SIESTA 5.4.2 calculations with WC give the minimum optical phonon frequency, maximum zone-centre phonon frequency without LO shift and density listed here for 11 crystals that contain oxygen. Mean atomic mass is fixed by the formula, so it is not a result of these calculations.

\begin{tabular}{lrrrr}
\hline
crystal & min. optical phonon at Γ (cm⁻¹) & max. phonon at Γ, no LO shift (cm⁻¹) & mean atomic mass (u) & density (g/cm³) \\
\hline
BiVO4 (P-4m2) & -277.7 & 557.45 & 54.0 & 7.65 \\
Zn3CdO4 (Amm2) & 49.1 & 593.44 & 46.6 & 5.85 \\
ScTaO4 (Cmmm) & 37.8 & 817.60 & 48.3 & 6.82 \\
BaMoO3 (cubic perovskite) & 147.5 & 567.18 & 56.3 & 7.16 \\
CaSnO3 (cubic perovskite) & -154.6 & 753.79 & 41.4 & 5.18 \\
LiAlO2 (R-3m) & 268.9 & 723.72 & 16.5 & 3.34 \\
BiSbAs2O10 (P-1) & 78.0 & 769.41 & 45.8 & 5.33 \\
GaCuO2 (P6\_3/mmc) & 45.4 & 754.98 & 41.3 & 6.19 \\
Ba3SnO (Pm-3m) & 44.5 & 184.91 & 109.3 & 5.74 \\
YHO2 (Pmn2\_1) & 111.9 & 2443.64 & 30.5 & 4.50 \\
Zr2N2O (I4/mmm) & 157.1 & 763.30 & 45.3 & 4.25 \\
\hline
\end{tabular}

The density is highest for BiVO4, at 7.65 g/cm³, and lowest for LiAlO2, at 3.34 g/cm³. Crystals with a higher density mostly have a higher mean atomic mass as well. An exception: ScTaO4 has a higher density than Ba3SnO (6.82 g/cm³ against 5.74 g/cm³), while its mean atomic mass is lower (48.3 u against 109.3 u). Although the atoms of Ba3SnO are heavier than those of ScTaO4, Ba3SnO is less dense. The reason is volume per atom: 31.657 Å³ for Ba3SnO, 11.767 Å³ for ScTaO4. GaCuO2 and BiSbAs2O10 likewise go against the tendency. The density of GaCuO2 is higher (6.19 g/cm³ against 5.33 g/cm³), and still its mean atomic mass is lower (41.3 u against 45.8 u). The less dense crystal is BiSbAs2O10, despite its heavier atoms. Its volume per atom of 14.264 Å³, against 11.078 Å³ for GaCuO2, outweighs the extra mass. A similar density need not mean a similar mean atomic mass. Zn3CdO4 has 5.85 g/cm³ and 46.6 u, Ba3SnO has 5.74 g/cm³ and 109.3 u. The table lists imaginary phonon frequencies as negative numbers. Any negative value shows that this form of the structure is not stable.